# Calculated band gaps for crystals of space group Cmmm

Collected here are 10 crystals of space group Cmmm together with their band gaps, as calculated in ABINIT with G0W0@LDA. The geometries were taken from an earlier relaxation with PBEsol, a method different from the one used here. The mean atomic mass in the table is not a result of the calculations but follows directly from the formula.

| crystal | mean atomic mass (u) | band gap (eV) |
|---|---|---|
| YTaO4 | 55.6 | 4.50 |
| HfTiO4 | 48.4 | 3.82 |
| ScTaO4 | 48.3 | 4.31 |
| NbSbO4 | 46.4 | 0.89 |
| NbInO4 | 45.3 | 3.48 |
| HfSiO4 | 45.1 | 4.03 |
| GeSnO4 | 42.6 | 2.85 |
| ZrGeO4 | 38.0 | 3.13 |
| ZrTiO4 | 33.8 | 3.60 |
| SiGeO4 | 27.5 | 5.48 |

Knowing the mean atomic mass of one of these crystals tells us little about its band gap.